### Films with (010) faces that contain tin: density of states near the Fermi level, work function and surface energy

The table contains 11 films with (010) faces that contain tin together with their density of states near the Fermi level, work function and surface energy, which were calculated with PBEsol in VASP.

| crystal | crystal structure | film | DOS within 0.2 eV of the Fermi level (states/eV per atom) | work function (eV) | surface energy (J/m²) |
|---|---|---|---|---|---|
| Ag2Pd3Sn(010) | C2/m | 4.2 Å | 0.519 | 4.71 | 1.356 |
| Hf4ZnSn(010) | C2/m | 3.6 Å | 1.178 | 3.67 | 1.910 |
| Y2Al3SiSn(010) | Cm | 8.2 Å | 0.534 | 4.02 | 1.244 |
| In2AuSn2(010) | Fmm2 | 7.3 Å | 0.472 | 4.24 | 0.475 |
| Cu3AuSn4(010) | C2/m | 8.4 Å | 0.455 | 4.56 | 0.946 |
| Na6ZnSn2(010) | C2/m | 8.1 Å | 0.380 | 3.18 | 0.438 |
| In5Sn(010) | C2/m | 6.8 Å | 0.499 | 4.08 | 0.472 |
| Si2Ge2SnC(010) | Imm2 | 3.8 Å | 0.412 | 4.56 | 0.807 |
| In3Sn(010) | Cm | 8.3 Å | 0.271 | 4.17 | 0.258 |
| In3AuSn(010) | Cm | 7.0 Å | 0.410 | 4.14 | 0.572 |
| InSn(010) | C2/m | 11.5 Å | 0.414 | 3.96 | 0.425 |

When the crystals were compared, those with a higher density of states near the Fermi level mostly also had a higher surface energy. The trend was broken by In5Sn(010) and Si2Ge2SnC(010): although the density of states near the Fermi level of In5Sn(010) (0.499 states/eV per atom) was higher than that of Si2Ge2SnC(010) (0.412 states/eV per atom), its surface energy (0.472 J/m²) was lower than that of Si2Ge2SnC(010) (0.807 J/m²).